We calculated the band gap, density and mean nearest-neighbour distance of 11 crystals of space group I-4 at the HSE06 level with VASP 6.6.1. The values are listed in the table below.

```
crystal      band gap (eV)  density (g/cm³)  mean nearest-neighbour distance (Å)
ZnCdSn2Sb4             0.3            5.656                                2.727
InCdAgSiSe4            1.0            4.869                                2.634
CuAgHgGeS4             1.2            5.492                                2.329
AlCdAgHgTe4            1.4            6.023                                2.707
CdCuAgSiSe4            1.4            5.380                                2.404
Al4InSb4P              1.8            4.366                                2.550
Zn2AlCuTe4             2.0            5.384                                2.615
MgGaInTe4              2.1            5.017                                2.690
Cd2SiGeP4              2.1            4.275                                2.341
Na2AlBSe4              3.7            3.610                                2.322
GeSnO4                 4.7            3.606                                1.772
```

In most cases, a crystal whose mean nearest-neighbour distance is larger also has a density that is higher. InCdAgSiSe4 and CuAgHgGeS4 depart from this trend: InCdAgSiSe4 has the larger mean nearest-neighbour distance (2.634 Å against 2.329 Å), yet its density is lower (4.869 g/cm³ against 5.492 g/cm³). CuAgHgGeS4 (2.329 Å) and Na2AlBSe4 (2.322 Å) differ little in mean nearest-neighbour distance. Their densities, 5.492 g/cm³ and 3.610 g/cm³, are however clearly distinct. ZnCdSn2Sb4 shows the largest mean nearest-neighbour distance of all entries, 2.727 Å. At the other end of the range lies GeSnO4, with 1.772 Å.